For 10 lithium-doped crystals, we calculated the density of states near the Fermi level and substitution energy with r2SCAN, using the unnamed code, and the results are collected in the table below.

<table>
<tr><th>crystal</th><th>crystal structure</th><th>defect</th><th>DOS within 0.4 eV of the Fermi level (states/eV per atom)</th><th>substitution energy (eV)</th></tr>
<tr><td>AlRu</td><td>CsCl type</td><td>Li-doped, cell of 32 atoms</td><td>0.79</td><td>2.70</td></tr>
<tr><td>LaAu</td><td>Cmcm</td><td>Li-doped, −0.5% biaxial strain in the (001) plane, cell of 24 atoms</td><td>0.77</td><td>2.02</td></tr>
<tr><td>Ba3Al3Ga2</td><td>P6_3/mmc</td><td>Li-doped, cell of 32 atoms</td><td>0.44</td><td>1.41</td></tr>
<tr><td>In2Au</td><td>antifluorite</td><td>Li-doped, cell of 24 atoms</td><td>0.31</td><td>0.68</td></tr>
<tr><td>AuSb2</td><td>Pa-3</td><td>Li-doped, cell of 24 atoms</td><td>0.38</td><td>-0.03</td></tr>
<tr><td>In</td><td>I4/mmm</td><td>Li-doped, cell of 32 atoms</td><td>0.41</td><td>-0.58</td></tr>
<tr><td>Cu3Ge</td><td>P6_3/mmc</td><td>Li-doped, cell of 24 atoms</td><td>0.26</td><td>-0.59</td></tr>
<tr><td>In2Ag9Sn</td><td>P2/m</td><td>Li-doped, cell of 24 atoms</td><td>0.28</td><td>-0.69</td></tr>
<tr><td>AgAu3</td><td>Cu3Au type</td><td>Li-doped, cell of 32 atoms</td><td>0.27</td><td>-1.20</td></tr>
<tr><td>Ca2CuO3</td><td>Immm</td><td>Li-doped, cell of 30 atoms</td><td>0.11</td><td>-1.65</td></tr>
</table>

The highest substitution energy in the table belongs to Li-doped AlRu (2.70 eV), and the lowest belongs to Li-doped Ca2CuO3 (-1.65 eV). As a rule, though not without exceptions, a higher substitution energy goes along with a higher density of states near the Fermi level in this set. The trend does not hold for Li-doped In2Au and Li-doped In. Although the substitution energy of Li-doped In2Au, 0.68 eV, is higher than that of Li-doped In, -0.58 eV, its density of states near the Fermi level is lower, at 0.31 states/eV per atom against 0.41 states/eV per atom.